## Longitudinal speed of sound and estimated Vickers hardness of crystals of space group Pm

In the table, 15 crystals of space group Pm are given with their longitudinal speed of sound and estimated Vickers hardness, which were obtained from PET-OMat-S calculations in UPET.

```
crystal      longitudinal speed of sound (km/s)  estimated Vickers hardness (GPa)
Si3GeSnC3                                   7.5                              13.8
Si5SnN8                                     8.8                              13.3
Al4PN3                                      9.4                              13.1
AlGa2BP2N2                                  7.6                              12.1
Si7Ge                                       7.8                               9.0
Al2Ga4P3N3                                  6.6                               8.8
Si2GeSn3N8                                  6.5                               7.9
AlGa3In2P6                                  5.6                               6.1
AlGa2As3                                    5.0                               5.9
AlGa3SbAsP2                                 5.1                               5.8
Al2GaSb2As                                  4.6                               4.7
SiGe3Sn6                                    3.9                               4.0
AlIn5SbAs4P                                 4.0                               3.8
In4SbAs2P                                   3.9                               3.6
AlGaIn2Sb4                                  3.7                               3.3
```

The longitudinal speed of sound of Al4PN3, 9.4 km/s, is the highest value in the table. At the other end, 3.7 km/s is obtained for AlGaIn2Sb4. Crystals with a higher longitudinal speed of sound tend to have a higher estimated Vickers hardness as well.

Al4PN3 and Si3GeSnC3 go against this. Although the longitudinal speed of sound of Al4PN3 (9.4 km/s) is higher than that of Si3GeSnC3 (7.5 km/s), a lower estimated Vickers hardness is obtained for Al4PN3: 13.1 GPa against 13.8 GPa. A mean longitudinal speed of sound of 7.8 km/s is found for the 5 crystals that contain nitrogen, compared with 5.1 km/s for the rest. Calculations of this kind do not show whether all of these crystals can be made. Some of them exist only on paper.